In CP2K, we ran PBEsol calculations on 12 crystals of four elements. The table holds the resulting densities of states near the Fermi level. The crystal structures were relaxed beforehand with LDA, a different method from the one used for these calculations. The column with the mean atomic mass was not calculated in the simulations but taken from the formula of each crystal.

| crystal | structure | mean atomic mass (u) | DOS within 0.2 eV of the Fermi level (states/eV per atom) |
|---|---|---|---|
| Ba2GaSbS6 | Fm-3m | 66 | 0.45 |
| RuSnPb2O6 | P4/mmm | 73 | 0.42 |
| GaAgTeO | R3m | 80 | 0.29 |
| AgAuSeS | R3m | 104 | 0.76 |
| NbSnPb2O6 | P4/mmm | 72 | 0.37 |
| TaCuRh3W | R3m | 123 | 1.01 |
| TaCuIr3W | R3m | 167 | 0.83 |
| RbKRe4As4 | C2/m | 117 | 0.49 |
| ZrNbGe2O6 | P4/mmm | 43 | 0.35 |
| TaNi3CuW | R3m | 101 | 1.20 |
| BaVCdO4 | I4mm | 52 | 0.39 |
| BaCaVO4 | I4mm | 42 | 0.37 |

Crystals with a higher mean atomic mass tend to have a higher density of states near the Fermi level as well. One exception is GaAgTeO, whose mean atomic mass of 80 u is higher than the 52 u of BaVCdO4, whilst its density of states near the Fermi level, 0.29 states/eV per atom, is lower than 0.39 states/eV per atom.